This table gathers calculated values of formation energy, volume per atom and minimum optical phonon frequency for 10 crystals of space group Pmm2. The calculations used PBEsol and were run in GPAW.

\begin{tabular}{lrrr}
\hline
crystal & formation energy (eV/atom) & volume per atom (Å³) & min. optical phonon at Γ (cm⁻¹) \\
\hline
BaHf2PbO6 & -2.9785 & 14.376 & 35 \\
Ba2TaAsO6 & -2.5442 & 14.167 & -348 \\
SrPbPBr & -0.7762 & 39.994 & -29 \\
CdHgTeSe & -0.3223 & 31.301 & 24 \\
Hg4TeSe3 & -0.2105 & 30.366 & 18 \\
Si3GeC4 & -0.0871 & 10.793 & 212 \\
SiGe7 & 0.0079 & 22.577 & 70 \\
Si3Ge5 & 0.0196 & 21.806 & 77 \\
ScZrTaV & 0.2617 & 18.481 & 101 \\
Si3PbC4 & 0.2668 & 11.943 & 133 \\
\hline
\end{tabular}

Si3PbC4 shows the highest formation energy in the table, at 0.2668 eV/atom, while BaHf2PbO6 shows the lowest, at −2.9785 eV/atom. As a general tendency, the minimum optical phonon frequency is higher in crystals whose formation energy is higher. The trend does not hold for SrPbPBr and BaHf2PbO6. Although SrPbPBr has the higher formation energy (−0.7762 eV/atom versus −2.9785 eV/atom), its minimum optical phonon frequency of −29 cm⁻¹ is lower than the 35 cm⁻¹ of BaHf2PbO6. We see the same departure for Si3Ge5 compared with Si3GeC4. The formation energy is higher for Si3Ge5 (0.0196 eV/atom against −0.0871 eV/atom), yet the minimum optical phonon frequency is lower for Si3Ge5 (77 cm⁻¹ against 212 cm⁻¹). For the 4 crystals that contain silicon, the formation energy averages 0.0518 eV/atom. The other crystals average −1.0950 eV/atom. A negative value in the phonon table should be read as an imaginary frequency. It signals that the structure is unstable in this form.